**Computed volume per atom and elastic constant C44 for a set of crystals with the cubic perovskite structure**

The following table contains calculated values of volume per atom and elastic constant C44 for 7 crystals with the cubic perovskite structure. The calculations were carried out in CP2K 2026.2 with PBEsol.

```
crystal,volume per atom (Å³),C44 (GPa)
CsCaBr3,36.253,9
CaSnO3,13.488,71
SnPbO3,14.176,80
BaZrO3,14.913,89
BaSnO3,14.707,94
BaGeO3,12.290,143
BaSiO3,11.124,220
```

As a rule, crystals with a higher elastic constant C44 are seen to have a smaller volume per atom, although there are exceptions. The trend does not hold everywhere. Compared with CaSnO3, BaZrO3 has a higher elastic constant C44 (89 GPa against 71 GPa), but its volume per atom is larger (14.913 Å³ against 13.488 Å³). For CsCaBr3, the volume per atom is largest in the table, at 36.253 Å³. For BaSiO3, it is smallest, at 11.124 Å³. If only the 4 crystals that contain barium are considered, a mean volume per atom of 13.258 Å³ is obtained, compared with 21.306 Å³ for the remaining crystals. The series BaSiO3 11.124 Å³, BaGeO3 12.290 Å³, BaSnO3 14.707 Å³ shows what happens when one element is moved down its group of the periodic table: the volume per atom increases at every step.